For 9 crystals that contain niobium, the formation energy, density and volume per atom were calculated with PBEsol, using GPAW 26.7.0. The results are given in the table below. The mean atomic mass is taken from the formula of each crystal and was not calculated.

| crystal | formation energy (eV/atom) | density (g/cm³) | mean atomic mass (u) | volume per atom (Å³) |
|---|---|---|---|---|
| Nb3V2N5 (Cm) | -1.31 | 7.64 | 45 | 9.8 |
| NbMoN2 (P4/mmm) | -0.73 | 8.87 | 54 | 10.2 |
| Nb3Co3SiGe2 (P-6) | -0.55 | 8.53 | 70 | 13.6 |
| Ta2NbSi6 (C222) | -0.61 | 8.00 | 69 | 14.4 |
| TiNb3Al12 (Im-3m) | -0.29 | 4.33 | 41 | 15.6 |
| TaNbW2Mo4 (R-3m) | -0.12 | 13.41 | 128 | 15.9 |
| TaNbGe (P3m1) | 0.01 | 10.80 | 115 | 17.8 |
| NbCoPb (half-Heusler) | -0.04 | 11.18 | 120 | 17.8 |
| Sr2NbPTe6 (P-3m1) | -0.56 | 5.98 | 106 | 29.6 |

The formation energy and the volume per atom mostly move in the same direction. A crystal with a higher formation energy usually also has a larger volume per atom. Comparing TaNbW2Mo4 with Sr2NbPTe6 shows an exception. The formation energy of TaNbW2Mo4 is higher (-0.12 eV/atom against -0.56 eV/atom), while its volume per atom is smaller (15.9 Å³ against 29.6 Å³). Of the crystals in the table, TaNbGe has the highest formation energy, at 0.01 eV/atom, and Nb3V2N5 has the lowest, at -1.31 eV/atom.